Minimum direct gap, electron affinity and ionisation energy for a set of films with (11-20) faces

For 13 films with (11-20) faces, the minimum direct gap, electron affinity and ionisation energy were computed with PBE, using CP2K 2026.2. The results are given in the table. Before these calculations, the structures were relaxed with a different method, PBEsol.

```
crystal          crystal structure             film  minimum direct gap (eV)  electron affinity (eV)  ionisation energy (eV)
AlN(11-20)                P6_3/mmc           13.2 Å                    2.143                     2.5                     4.7
ZnGeN2(11-20)                 P3m1            4.8 Å                    0.549                     5.1                     5.6
Sc3AlN4(11-20)                R-3m            6.2 Å                    1.486                     2.5                     3.6
InBAsN(11-20)                  R3m            3.5 Å                    1.783                     3.3                     5.1
LiBiO3(11-20)                 R-3c            8.1 Å                    0.149                     7.2                     7.3
ZnHgS2(11-20)                 P3m1            3.9 Å                    2.273                     3.8                     6.1
AlGaInP3(11-20)               P3m1            9.9 Å                    1.322                     4.3                     5.4
AlGaPN(11-20)                 P3m1            7.0 Å                    1.148                     4.3                     5.4
Si3Sn(11-20)                  P3m1  8.0 Å, H-capped                    2.033                     3.1                     4.8
Si3Ge(11-20)                   R3m  7.8 Å, H-capped                    1.330                     3.4                     4.7
Lu2BiP(11-20)                 R-3m            4.0 Å                    0.968                     3.7                     4.4
La2SeO2(11-20)               P-3m1            8.1 Å                    2.331                     1.8                     4.0
GaInO3(11-20)                  R3c           10.5 Å                    1.486                     5.6                     7.1
```

- La2SeO2(11-20) has the largest minimum direct gap in the table (2.331 eV), and LiBiO3(11-20) the smallest (0.149 eV).
- The minimum direct gap and the electron affinity tend to move in opposite directions here: a larger minimum direct gap usually comes with a smaller electron affinity.
- ZnHgS2(11-20) and Sc3AlN4(11-20) go against this trend. ZnHgS2(11-20) has the larger minimum direct gap of the two (2.273 eV against 1.486 eV), yet its electron affinity (3.8 eV) is larger than that of Sc3AlN4(11-20) (2.5 eV).